Values of Poisson's ratio, Young's modulus, band gap and elastic constant C12 for 12 crystals of space group R3m that contain selenium follow. They were calculated with LDA in CP2K 2026.2.

```
crystal	Poisson's ratio	Young's modulus (GPa)	band gap (eV)	C12 (GPa)
Bi3SbSe6	0.2447	72	0.00	27.9
GaTlTeSe	0.2659	44	0.00	22.5
Hg2TeSe	0.3729	39	0.00	40.7
GeBi2Se4	0.3252	42	0.15	30.3
ScSbSe3	0.2409	68	0.57	29.5
BiSbSe3	0.2417	73	0.00	28.1
GeSnTeSe	0.2256	75	0.26	23.3
AsPTe2Se	0.2389	70	0.35	26.8
ZnHgSeS	0.3544	58	0.00	46.1
SbAsTeSe2	0.2415	80	0.22	31.7
Bi2Te2Se	0.2506	67	0.24	24.1
ScAsTe2Se	0.2299	83	0.33	27.8
```

Where the Poisson's ratio is higher, the band gap is mostly smaller. Compared with Bi3SbSe6, GeBi2Se4 has the higher Poisson's ratio (0.3252 against 0.2447), yet its band gap of 0.15 eV is larger than the 0.00 eV of Bi3SbSe6. Averaged over the 3 crystals that contain arsenic, the band gap is 0.30 eV. Over the others it is 0.14 eV. With Poisson's ratio values of 0.2409 and 0.2415, ScSbSe3 and SbAsTeSe2 are close, yet their band gap differs clearly: 0.57 eV against 0.22 eV.